Computed shear modulus and elastic constant C13 for crystals of three elements

The table collects MACE-MPA-0 results from MACE for the shear modulus and elastic constant C13 of 11 crystals of three elements.

```
crystal   structure  shear modulus (GPa)  C13 (GPa)
Ti3AlN4        R-3m                  148     143.01
TiRuSi4        R-3m                   39      89.76
Fe9Ni2Pt     P4/mmm                   65     183.00
Na2PtH4      I4/mmm                   18      16.17
CdCo2O3       I-4m2                   25     109.14
BaPbO2         R-3m                    8      28.84
Al3CoAg2       P3m1                   37      68.45
Al5SbP4         I-4                   42      69.56
Al2AsP        P-4m2                   41      74.27
KMg9Co2      P6/mmm                   12      23.40
ErNbO2         R-3m                  108     211.61
```

The elastic constant C13 ranges from 16.17 GPa for Na2PtH4 to 211.61 GPa for ErNbO2. The shear modulus and the elastic constant C13 follow a common tendency, with a higher shear modulus generally going with a higher elastic constant C13. The tendency does not hold for Al5SbP4 and CdCo2O3. With a shear modulus of 42 GPa, Al5SbP4 exceeds CdCo2O3 (25 GPa) in this respect, but its elastic constant C13 of 69.56 GPa is lower than that of CdCo2O3, which is 109.14 GPa.